The table lists the band gap and formation energy of 13 crystals that contain potassium, calculated with PBEsol in GPAW.

| crystal | band gap (eV) | formation energy (eV/atom) |
|---|---|---|
| KCd13 (Fm-3c) | 0.0 | -0.067 |
| K2Hg7 (P-3m1) | 0.0 | -0.231 |
| Rb3KBi8 (P-4m2) | 0.0 | -0.313 |
| KMnAs (P4/nmm) | 0.4 | -0.325 |
| K4PCl (P-6m2) | 0.3 | -0.733 |
| KVSe2 (C2/c) | 0.0 | -0.872 |
| RbKPtI6 (F-43m) | 0.2 | -0.978 |
| KLuHf2Se6 (Amm2) | 0.2 | -1.189 |
| K4PbI6 (Pbam) | 3.0 | -1.405 |
| K2NiF6 (Fm-3m) | 1.7 | -2.219 |
| KNaNiF4 (I4mm) | 0.5 | -2.245 |
| K3Ta3B2O12 (P-62m) | 2.7 | -2.676 |
| KYSi2O6 (I-42m) | 3.7 | -2.692 |

In most cases, a crystal with a higher formation energy has a smaller band gap. The tendency does not hold for KMnAs and RbKPtI6: KMnAs has the higher formation energy, -0.325 eV/atom against -0.978 eV/atom, but a larger band gap, 0.4 eV against 0.2 eV. KCd13 has the highest formation energy in the table, -0.067 eV/atom, and KYSi2O6 the lowest, -2.692 eV/atom.

Not all of these crystals are necessarily possible to make, and some exist only on paper. Calculations like these cannot settle that question.